**Effective electron mass and band gap for a set of crystals that contain oxygen**

This table summarises the effective electron mass and band gap of 8 crystals that contain oxygen. The values are not measured but were calculated with revPBE in ABINIT 10.8.3. The structures used here are those obtained from a previous relaxation with PBEsol. The mean atomic mass given in the table is not a result of the calculations but follows directly from the formula. As a rule, revPBE gives band gaps that are smaller than measured.

\begin{tabular}{lrrrr}
\hline
crystal & structure & electron mass (mₑ) & mean atomic mass (u) & band gap (eV) \\
\hline
TaAgO3 & cubic perovskite & 0.340 & 67.36 & 1.862 \\
Hf3SnO8 & P-43m & 0.753 & 65.18 & 4.066 \\
Hf3TiO8 & P-43m & 2.163 & 59.28 & 3.472 \\
BaSrZrTiO6 & Pmm2 & 0.649 & 46.00 & 2.561 \\
ZrO2 & fluorite & 0.807 & 41.07 & 3.463 \\
TiO2 & fluorite & 0.738 & 26.62 & 1.218 \\
TiSiO4 & Cmmm & 0.864 & 23.32 & 1.171 \\
SiO2 & P3\_121 & 0.506 & 20.03 & 5.984 \\
\hline
\end{tabular}

- The mean atomic mass and the band gap show no discernible correlation here.
- Of the crystals in the table, 4 contain titanium. Their mean band gap is 2.106 eV, while that of the remaining crystals is 3.844 eV.
- The band gap is largest for SiO2, at 5.984 eV, and smallest for TiSiO4, at 1.171 eV.